Below are the ionisation energy, band gap and electron affinity of 9 films with (110) faces. All values come from PW91 calculations run in SIESTA. All calculations use crystal structures relaxed previously with PBEsol.

```
crystal        crystal structure    film  ionisation energy (eV)  band gap (eV)  electron affinity (eV)
HfNiSi(110)         half-Heusler   4.0 Å                    3.59            0.3                   3.326
Pb5Se4S(110)              I4/mmm   6.1 Å                    4.40            1.3                   3.067
GaAs(110)            zinc blende  14.1 Å                    4.84            0.9                   3.971
CdGeAs2(110)               I-42d  16.8 Å                    4.90            0.6                   4.308
GaCuSe2(110)               I-42d   5.9 Å                    5.29            0.7                   4.617
Sn2SeS3(110)                Imm2  10.5 Å                    5.72            0.6                   5.076
ZrTiO4(110)                 C2/m   7.3 Å                    7.20            3.4                   3.835
In2Si2O7(110)               C2/m  15.6 Å                    7.24            2.3                   4.936
SnSiO4(110)               C222_1   5.1 Å                    8.27            2.6                   5.627
```

Where the ionisation energy is higher, the band gap is mostly larger too. Sn2SeS3(110) and Pb5Se4S(110) go against this tendency. The ionisation energy of Sn2SeS3(110) is higher (5.72 eV against 4.40 eV), yet its band gap is smaller: 0.6 eV against 1.3 eV. Splitting the table gives a mean band gap of 2.8 eV for the 3 crystals that contain oxygen and 0.7 eV for all others.